Below, shear modulus, net spin moment per atom, transverse speed of sound and elastic constant C11 for 8 crystals that contain oxygen. All of it was calculated in the unnamed plane-wave code at the PBEsol level.

```
crystal,structure,shear modulus (GPa),net moment per atom (μB),transverse speed of sound (km/s),C11 (GPa)
Sr2LaRuO6,R-3,41,0.300,2.7,217.00
CaFeO2,P4/mmm,86,0.668,4.3,314.12
Ca2GaOsO6,Fm-3m,81,0.255,3.6,311.46
Ba2GaOsO6,Fm-3m,87,0.294,3.2,258.59
Ca2LaRuO6,R-3,56,0.300,3.3,235.57
Ga2CuO4,spinel,46,0.143,2.7,214.74
SrMnSO6,P312,63,0.333,3.8,282.07
Mn2ZnO6,P-31m,72,0.444,3.7,326.52
```

Ba2GaOsO6 has the highest shear modulus in the table, 87 GPa, while Sr2LaRuO6 has the lowest, 41 GPa. A higher elastic constant C11 usually comes with a higher shear modulus here, with some exceptions. The trend fails for Mn2ZnO6 and Ba2GaOsO6. Mn2ZnO6 leads in elastic constant C11, 326.52 GPa to 258.59 GPa, and yet its shear modulus of 72 GPa is lower than the 87 GPa of Ba2GaOsO6.